How crystals of space group R3m that contain selenium compare in density, volume per atom and formation energy

For 17 crystals of space group R3m that contain selenium, we calculated the density, volume per atom and formation energy. The calculations used WC and were carried out in SIESTA 5.4.2.

```
crystal      density (g/cm³)  volume per atom (Å³)  formation energy (eV/atom)
Mg3CdSeS3                3.1                24.254                      -1.246
Mg2Zn3Se2S3              3.7                22.379                      -0.942
Mg3Hg2SeS4               4.5                25.023                      -0.955
Zn3CdSeS3                4.7                21.156                      -0.771
MgSnTeSe                 5.4                26.809                      -0.717
ZnCdTeSe                 5.6                28.504                      -0.428
ZnCd4Te4Se               5.8                31.369                      -0.288
Zn3Hg2SeS4               5.9                22.730                      -0.502
ZnPbSeS                  5.9                26.813                      -0.488
Cd3Hg2SeS4               6.0                26.167                      -0.481
GeSnTeSe                 6.1                27.261                      -0.296
AgBiSe2                  6.6                29.671                      -0.017
InAgSeS                  6.7                20.811                      -0.390
CdHgTeSe                 6.7                32.147                      -0.320
Cd2Hg5Se7                7.2                29.521                      -0.354
SnPbTeSe                 7.3                30.403                      -0.456
Co3Ge2SeS                7.3                14.012                      -0.213
```

As a rule, the density is higher where the formation energy is higher. Compare ZnCd4Te4Se with SnPbTeSe. The formation energy is -0.288 eV/atom for ZnCd4Te4Se and -0.456 eV/atom for SnPbTeSe. The density is 5.8 g/cm³ for ZnCd4Te4Se and 7.3 g/cm³ for SnPbTeSe. So ZnCd4Te4Se has the higher formation energy but the lower density. On average, the formation energy is -0.965 eV/atom for the 4 crystals that contain magnesium. For the rest, it is -0.385 eV/atom.